**Crystals of space group Cm, calculated effective electron mass, mean nearest-neighbour distance and band gap**

For 8 crystals of space group Cm, effective electron mass, mean nearest-neighbour distance and band gap were calculated with r2SCAN using VASP. The results are listed below. Mean atomic mass comes directly from the chemical formula, not from the calculations.

\begin{tabular}{lrrrr}
\hline
crystal & electron mass (mₑ) & mean atomic mass (u) & mean nearest-neighbour distance (Å) & band gap (eV) \\
\hline
HfAlGaMoO8 & 2.007 & 42 & 1.85 & 1.96 \\
Si4GeSnC6 & 0.308 & 31 & 1.91 & 1.28 \\
Mg2CdGeO4 & 0.496 & 37 & 2.04 & 0.49 \\
CaZrO3 & 1.214 & 36 & 2.09 & 3.55 \\
YSc3AlN5 & 0.299 & 32 & 2.17 & 0.66 \\
AlGa3InSbAs4 & 0.048 & 77 & 2.49 & 0.55 \\
Cd3SeS2 & 0.135 & 80 & 2.57 & 1.34 \\
Cd6TeSe5 & 0.094 & 100 & 2.67 & 0.83 \\
\hline
\end{tabular}

Effective electron mass and mean nearest-neighbour distance tend to move in opposite directions: where effective electron mass is larger, mean nearest-neighbour distance is usually smaller. The tendency does not hold for CaZrO3 and Si4GeSnC6. With effective electron mass values of 1.214 mₑ and 0.308 mₑ, the mean nearest-neighbour distance of CaZrO3 is larger: 2.09 Å against 1.91 Å.